### Crystals that contain yttrium, calculated Young's modulus and band gap

The following table contains calculated values of the Young's modulus and band gap for 17 crystals that contain yttrium. The calculations were carried out in the unnamed plane-wave code with r2SCAN.

```
crystal     structure  Young's modulus (GPa)  band gap (eV)
YSc4InN6           Cm                  328.9           1.05
LuYB4C4          P4/m                  317.0           0.00
Y2Sc3InN6        C2/m                  310.9           1.09
YSc2InN4       I4/mmm                  309.1           1.03
LaYGa2O6       P4/mmm                  287.7           3.56
Y2Sc3GaN6        C2/m                  275.4           0.83
YInN2          P4/mmm                  274.1           0.00
LuYTa2O8           C2                  203.9           4.65
La2YScO6       P2_1/c                  189.2           4.74
LaYTa2O8           C2                  176.3           4.62
YScO3          Pmn2_1                  165.5           2.71
YAlN2           P-6m2                  140.0           0.84
Y3Sc2InAs6       P3m1                  119.6           0.00
YSc3Cu4         Im-3m                  113.3           0.00
YTiGa          P4/nmm                  110.0           0.00
YTiSn          P4/nmm                  109.5           0.00
La2YH6F3         R-3m                   69.6           2.62
```

No consistent connection is found between the Young's modulus and the band gap of the crystals listed. Of the crystals listed, YSc4InN6 has the highest Young's modulus, at 328.9 GPa, and La2YH6F3 the lowest, at 69.6 GPa. The 6 crystals that contain nitrogen have a mean Young's modulus of 273.1 GPa, the others one of 169.2 GPa.